In this example we consider 18 crystals with the cubic perovskite structure. For each of them the volume per atom, transverse speed of sound and Young's modulus were calculated at the r2SCAN level using VASP, and the results are collected in the following table.

```json
[
  {"crystal": "CaSiO3", "volume per atom (Å³)": 9.1, "transverse speed of sound (km/s)": 6.36, "Young's modulus (GPa)": 415},
  {"crystal": "AlGaO3", "volume per atom (Å³)": 9.5, "transverse speed of sound (km/s)": 3.85, "Young's modulus (GPa)": 199},
  {"crystal": "LuCuO3", "volume per atom (Å³)": 10.4, "transverse speed of sound (km/s)": 3.19, "Young's modulus (GPa)": 245},
  {"crystal": "CaGeO3", "volume per atom (Å³)": 10.5, "transverse speed of sound (km/s)": 5.19, "Young's modulus (GPa)": 337},
  {"crystal": "SrFeO3", "volume per atom (Å³)": 11.3, "transverse speed of sound (km/s)": 4.31, "Young's modulus (GPa)": 257},
  {"crystal": "TiGeO3", "volume per atom (Å³)": 11.5, "transverse speed of sound (km/s)": 4.35, "Young's modulus (GPa)": 240},
  {"crystal": "CaTiO3", "volume per atom (Å³)": 11.5, "transverse speed of sound (km/s)": 5.44, "Young's modulus (GPa)": 291},
  {"crystal": "CaMoO3", "volume per atom (Å³)": 12.2, "transverse speed of sound (km/s)": 3.76, "Young's modulus (GPa)": 192},
  {"crystal": "BaFeO3", "volume per atom (Å³)": 12.2, "transverse speed of sound (km/s)": 3.85, "Young's modulus (GPa)": 242},
  {"crystal": "TaAgO3", "volume per atom (Å³)": 12.4, "transverse speed of sound (km/s)": 3.36, "Young's modulus (GPa)": 265},
  {"crystal": "BaTiO3", "volume per atom (Å³)": 12.8, "transverse speed of sound (km/s)": 4.45, "Young's modulus (GPa)": 293},
  {"crystal": "KNiF3", "volume per atom (Å³)": 12.9, "transverse speed of sound (km/s)": 3.24, "Young's modulus (GPa)": 110},
  {"crystal": "BaRuO3", "volume per atom (Å³)": 13.0, "transverse speed of sound (km/s)": 3.60, "Young's modulus (GPa)": 240},
  {"crystal": "CsSbO3", "volume per atom (Å³)": 14.1, "transverse speed of sound (km/s)": 3.82, "Young's modulus (GPa)": 247},
  {"crystal": "TlBiO3", "volume per atom (Å³)": 15.5, "transverse speed of sound (km/s)": 2.54, "Young's modulus (GPa)": 163},
  {"crystal": "KCaF3", "volume per atom (Å³)": 17.3, "transverse speed of sound (km/s)": 3.28, "Young's modulus (GPa)": 72},
  {"crystal": "RbCaF3", "volume per atom (Å³)": 17.7, "transverse speed of sound (km/s)": 2.95, "Young's modulus (GPa)": 76},
  {"crystal": "CsCdI3", "volume per atom (Å³)": 42.8, "transverse speed of sound (km/s)": 1.50, "Young's modulus (GPa)": 28}
]
```

There is a general tendency for the transverse speed of sound to be higher where the Young's modulus is higher. Not every crystal fits this picture. For TaAgO3 the Young's modulus is 265 GPa, which is higher than the 240 GPa of TiGeO3, but for TiGeO3 the transverse speed of sound is 4.35 km/s, and that of TaAgO3, 3.36 km/s, is lower. One more exception can be observed. Here LuCuO3 shows a higher Young's modulus than CaMoO3, with 245 GPa against 192 GPa, while the transverse speed of sound of LuCuO3 (3.19 km/s) is lower than that of CaMoO3 (3.76 km/s).